Bismuth vacancies: maximum shift of a host atom, defect formation energy and outward shift of the neighbours

For 7 bismuth vacancies, the table gives the maximum shift of a host atom, defect formation energy and outward shift of the neighbours obtained from MACE-MPA-0 calculations in MACE.

```
crystal,crystal structure,defect,max. shift of a host atom (Å),defect formation energy (eV),mean outward shift of neighbours (Å)
YBi,rock salt,"Bi vacancy, cell of 31 atoms",0.08,0.806,0.1
Au2Bi,cubic Laves,"Bi vacancy, cell of 23 atoms",0.16,0.445,-0.1
PtBi2,P31m,"Bi vacancy (site 3 of 3), cell of 26 atoms",0.17,0.744,0.1
Pt3Bi2S2,I2_13,"Bi vacancy, cell of 27 atoms",0.29,1.243,0.3
Ba2TaBiO6,R-3,"Bi vacancy, cell of 39 atoms",0.38,3.799,0.1
LiMgBi,half-Heusler,"Bi vacancy, cell of 23 atoms",0.44,2.479,-0.1
GaBi,zinc blende,"Bi vacancy, cell of 31 atoms",0.80,1.517,-0.8
```

At 0.80 Å, the maximum shift of a host atom of the Bi vacancy in GaBi is the largest in the set. That of the Bi vacancy in YBi, 0.08 Å, is the smallest. The defect formation energy and the maximum shift of a host atom tend to rise together: crystals with a higher defect formation energy mostly show a larger maximum shift of a host atom. The tendency does not hold for the Bi vacancy in Ba2TaBiO6 and the Bi vacancy in GaBi. Of the two, the Bi vacancy in Ba2TaBiO6 has the higher defect formation energy (3.799 eV against 1.517 eV), while its maximum shift of a host atom is smaller: 0.38 Å against 0.80 Å. Defect energies here refer to neutral defects, with atoms exchanged with the pure elements.